## Density and volume per atom of crystals of two elements from calculation

The table below lists the density and volume per atom of 10 crystals of two elements. I calculated all values with revPBE+D3(BJ) in Quantum ESPRESSO 7.5.

```
crystal	structure	density (g/cm³)	volume per atom (Å³)
MgO	rock salt	3.624	9.234
BaLi	CsCl type	2.953	40.561
AlN	wurtzite	3.302	10.305
CdTe	wurtzite	5.806	34.323
Al2Au	antifluorite	7.947	17.476
Li3Cd	Fm-3m	3.483	15.880
BaZn	CsCl type	5.136	32.771
SiO2	P3_121	2.710	12.274
MgTe	wurtzite	3.903	32.313
CaS	rock salt	2.714	22.067
```

As far as this table goes, the volume per atom does not follow the density in any recognisable way. I obtain the density by dividing the mean atomic mass by the volume per atom. If the mass is in u and the volume in Å³, the factor 1.6605 converts the result to g/cm³. The volume per atom ranges from 9.234 Å³ for MgO to 40.561 Å³ for BaLi.